Using SIESTA 5.4.2 with WC, the band gap and mean nearest-neighbour distance were computed for 15 crystals that contain zirconium. The table below summarises the results. Calculations of this type could not tell whether each of the crystals was possible to make, and a number of them existed only on paper.

\begin{tabular}{lrr}
\hline
crystal & band gap (eV) & mean nearest-neighbour distance (Å) \\
\hline
ZrHfTiGeO8 (Pmmm) & 1.4 & 1.9689 \\
Zr2HfTiO8 (P-42m) & 3.4 & 1.9948 \\
ZrO2 (I4/m) & 3.9 & 1.9953 \\
ZrB2 (P6/mmm) & 0.0 & 2.0628 \\
Zr2TiPb3O9 (Pm) & 2.3 & 2.0820 \\
PbZrO3 (P4mm) & 2.2 & 2.1444 \\
ZrHf2NbN4 (I-4m2) & 0.0 & 2.2254 \\
Zr3HfN4 (Pm-3m) & 0.0 & 2.2768 \\
ZrCo6Ge6 (P6/mmm) & 0.0 & 2.4437 \\
ZrHfSe4 (Pc) & 0.6 & 2.6283 \\
ZrSi (Cmmm) & 0.0 & 2.7348 \\
ZrInCu2 (Heusler) & 0.0 & 2.7517 \\
ZrCu (CsCl type) & 0.0 & 2.7932 \\
Ba2ZrTe4 (I4/mmm) & 0.0 & 2.9736 \\
YZrHf2 (Pmm2) & 0.0 & 3.1462 \\
\hline
\end{tabular}

The mean nearest-neighbour distance ranged from 1.9689 Å for ZrHfTiGeO8 to 3.1462 Å for YZrHf2. The band gap and the mean nearest-neighbour distance generally moved in opposite directions: a larger band gap mostly went with a smaller mean nearest-neighbour distance. One exception was ZrHfSe4, whose band gap of 0.6 eV was larger than the 0.0 eV of ZrB2, while its mean nearest-neighbour distance, 2.6283 Å, was larger than that of ZrB2, 2.0628 Å.